Films with (010) faces: electron affinity and minimum direct gap

For a first look at films with (010) faces, the table shows the electron affinity and minimum direct gap of 8 of them, as calculated with r2SCAN in VASP. Before these calculations, the crystal structures had been relaxed with a different method, PBEsol.

| crystal | crystal structure | film | electron affinity (eV) | minimum direct gap (eV) |
|---|---|---|---|---|
| Al2AsP(010) | Pmc2_1 | 6.8 Å | 3.914 | 1.977 |
| B2AsN(010) | C2/m | 5.3 Å | 5.087 | 0.570 |
| LaYO3(010) | – | 8 Å, La at the surface | 1.001 | 3.635 |
| Li4BrCl3(010) | C2/m | 9.1 Å | 1.190 | 5.524 |
| AlGaInSb3(010) | Cm | 6.6 Å | 4.663 | 0.466 |
| Sr2ZnWO6(010) | P2_1/c | 5.6 Å | 1.937 | 3.491 |
| Al2GaInSb4(010) | Cm | 4.4 Å | 3.712 | 1.639 |
| ZrHfSeO3(010) | – | 10 Å, Se at the surface | 4.538 | 2.516 |

The minimum direct gap runs from 0.466 eV for AlGaInSb3(010) up to 5.524 eV for Li4BrCl3(010). There is a tendency here: a larger minimum direct gap usually goes along with a smaller electron affinity.

ZrHfSeO3(010) and Al2GaInSb4(010) go against this. With 2.516 eV, ZrHfSeO3(010) has the larger minimum direct gap (for Al2GaInSb4(010) it is 1.639 eV), but the electron affinity of ZrHfSeO3(010), 4.538 eV, is larger than that of Al2GaInSb4(010), 3.712 eV. Averaged over the 3 crystals that contain aluminium, the minimum direct gap is 1.361 eV. Over all the others, it is 3.147 eV.